The table lists the formation energy, density and lattice parameter a of 9 crystals of space group R3m that contain silver, as calculated with LDA in CP2K. Mean atomic masses are obtained from the formulas alone and were not calculated.

```
crystal,formation energy (eV/atom),density (g/cm³),mean atomic mass (u),a (Å)
NiCu2Ag3Bi2,0.26,11.29,115.9,4.574
In2NiCu2Ag3,0.02,10.08,92.4,4.406
NiCu2Ag3Sb2,0.15,9.73,94.1,4.456
AgBiAsI,-0.17,8.04,129.7,4.117
AgBiSbI,-0.19,7.98,141.4,4.240
AgBiPI,-0.12,7.76,118.7,4.047
CrAgTeSe,-0.13,6.92,91.6,3.804
GaAgSeS,-0.14,6.12,72.2,3.519
AgGaS2,-0.46,5.52,60.4,3.525
```

The density is mostly higher where the lattice parameter a is larger. Against this trend, the density of NiCu2Ag3Sb2 (9.73 g/cm³) is lower than that of In2NiCu2Ag3 (10.08 g/cm³), even though the lattice parameter a of NiCu2Ag3Sb2 (4.456 Å) is larger than that of In2NiCu2Ag3 (4.406 Å). The 3 crystals that contain nickel have a mean lattice parameter a of 4.479 Å, the others one of 3.875 Å. Along AgBiPI 4.047 Å, AgBiAsI 4.117 Å, AgBiSbI 4.240 Å, where only one element changes down a group of the periodic table, the lattice parameter a increases steadily. Such calculations give no indication of whether every one of these crystals can be made, and some of them exist only on paper.